# Minimum direct gap, ionisation energy and electron affinity of films with (11-20) faces

We have now calculated the minimum direct gap, ionisation energy and electron affinity for 9 films with (11-20) faces, using PW91 in VASP 6.6.1, and the results are collected in the table. Before these calculations, we relaxed all structures with PBEsol.

| crystal | crystal structure | film | minimum direct gap (eV) | ionisation energy (eV) | electron affinity (eV) |
|---|---|---|---|---|---|
| ScAlO3(11-20) | R3c | 10.1 Å | 3.92 | 6.7 | 2.77 |
| Si3Ge(11-20) | R3m | 3.9 Å, H-capped | 2.14 | 5.1 | 2.97 |
| SnPb4TeSe4(11-20) | R3m | 4.3 Å | 1.32 | 4.6 | 3.37 |
| GaInAs2(11-20) | R3m | 4.2 Å | 1.74 | 5.2 | 3.64 |
| SnPbTeS(11-20) | R3m | 8.6 Å | 0.95 | 4.5 | 3.68 |
| AgInTe2(11-20) | R3m | 8.8 Å | 0.50 | 4.6 | 4.37 |
| TaGe2Sb(11-20) | R3m | 3.7 Å | 0.55 | 4.9 | 4.38 |
| GaAlP2(11-20) | R3m | 11.6 Å | 1.69 | 5.6 | 4.41 |
| Al2AsP(11-20) | R3m | 17.7 Å | 1.45 | 5.5 | 4.51 |

Where the ionisation energy is higher, the minimum direct gap is usually larger too. GaAlP2(11-20) and Si3Ge(11-20) go against this. The ionisation energy of GaAlP2(11-20) is higher (5.6 eV versus 5.1 eV), but its minimum direct gap, 1.69 eV, is smaller than the 2.14 eV of Si3Ge(11-20).